**Comparing point defects in crystals that contain selenium by distance to the site's neighbours and density of states near the Fermi level**

The table below lists the distance to the site's neighbours and density of states near the Fermi level of 12 point defects in crystals that contain selenium, all calculated with HSE06 in the unnamed code.

| crystal | crystal structure | defect | mean distance to neighbours (Å) | DOS within 0.4 eV of the Fermi level (states/eV per atom) |
|---|---|---|---|---|
| CdSe | rock salt | Bi-doped, cell of 32 atoms | 2.89 | 0.085 |
| Cu3BiSe4 | I-42m | Sn-doped, cell of 32 atoms | 2.56 | 0.283 |
| Sn5Se7 | C2/m | 6.67% Bi | 2.75 | 0.210 |
| Ti5Se4 | I4/m | Zr-doped, cell of 27 atoms | 2.73 | 0.538 |
| Nb3Se4 | P6_3/m | Br-doped, cell of 42 atoms | 2.80 | 0.240 |
| In2Ni3Se2 | R-3m | S-doped, cell of 28 atoms | 2.13 | 0.304 |
| Cu2GeSe2S | Imm2 | Ga-doped, cell of 30 atoms | 2.39 | 0.141 |
| Rh3Se8 | R-3 | Ni-doped, cell of 33 atoms | 2.53 | 0.206 |
| TiSe | NiAs type | Te-doped, cell of 36 atoms | 2.72 | 0.413 |
| PdSe2 | Pa-3 | In-doped, cell of 24 atoms | 2.79 | 0.426 |
| BeCu2GeSe4 | I-42m | As-doped, cell of 32 atoms | 2.34 | 0.135 |
| CuPSe | Pnma | Ni-doped, cell of 24 atoms | 2.27 | 0.133 |

There is no clear pattern linking the distance to the site's neighbours to the density of states near the Fermi level in this table. The mean density of states near the Fermi level is 0.173 states/eV per atom for the 4 crystals that contain copper and 0.303 states/eV per atom for all other crystals in the table. Zr-doped Ti5Se4 comes out with the highest density of states near the Fermi level, at 0.538 states/eV per atom, while Bi-doped CdSe has the lowest density of states near the Fermi level, at 0.085 states/eV per atom.